## Crystals of space group R3m: effective electron mass, minimum direct gap and bulk modulus

The table below collects the effective electron mass, minimum direct gap and bulk modulus of 6 crystals of space group R3m, all of them calculated with LDA in GPAW 26.7.0.

<table>
<tr><th>crystal</th><th>electron mass (mₑ)</th><th>minimum direct gap (eV)</th><th>bulk modulus (GPa)</th></tr>
<tr><td>Y2Ni2SiTe</td><td>0.5</td><td>0.73</td><td>105</td></tr>
<tr><td>AlBP2</td><td>0.3</td><td>1.55</td><td>113</td></tr>
<tr><td>BaTiO3</td><td>0.8</td><td>2.36</td><td>145</td></tr>
<tr><td>ZnCdSeS</td><td>0.1</td><td>1.06</td><td>70</td></tr>
<tr><td>TiSi4C5</td><td>1.1</td><td>1.52</td><td>217</td></tr>
<tr><td>Al2AsP</td><td>0.3</td><td>2.12</td><td>83</td></tr>
</table>

Of the crystals listed, TiSi4C5 has the largest effective electron mass, 1.1 mₑ, and ZnCdSeS the smallest, at 0.1 mₑ. A tendency can be seen between the two properties, in that a larger effective electron mass usually comes with a higher bulk modulus. A departure from this tendency is seen for Y2Ni2SiTe and AlBP2. Of the two, Y2Ni2SiTe has the larger effective electron mass, 0.5 mₑ compared with 0.3 mₑ, whereas its bulk modulus, 105 GPa, is lower than the 113 GPa of AlBP2.